Below you'll find the minimum direct gap and mean nearest-neighbour distance of 11 crystals that contain carbon. Everything was calculated in the unnamed code at the HSE06 level.

```
crystal	structure	minimum direct gap (eV)	mean nearest-neighbour distance (Å)
MgCN2	R-3m	5.87	1.465
ZnCN2	I-42d	5.25	1.413
SrC2	C2/m	3.99	1.749
MgZn3C4N8	R-3m	3.91	1.463
Hf2CN4	P-3m1	3.84	1.715
Y2C3N6	C2/m	3.80	1.420
YGaCO	P6_3mc	3.52	2.055
Ga4CN2O	I-42m	2.85	1.953
YScCO	P6_3mc	2.16	2.160
Ga4C3	R-3m	2.13	2.008
GeC	Iba2	1.51	1.761
```

The largest mean nearest-neighbour distance in the table belongs to YScCO, at 2.160 Å, and the smallest to ZnCN2, at 1.413 Å. Crystals with a larger mean nearest-neighbour distance mostly have a smaller minimum direct gap. It doesn't hold for SrC2 compared with Y2C3N6. Its mean nearest-neighbour distance is larger (1.749 Å against 1.420 Å), yet its minimum direct gap, at 3.99 eV, is larger than that of Y2C3N6, at 3.80 eV. SrC2 and GeC have nearly the same mean nearest-neighbour distance, 1.749 Å and 1.761 Å, but their minimum direct gap differs clearly: 3.99 eV against 1.51 eV.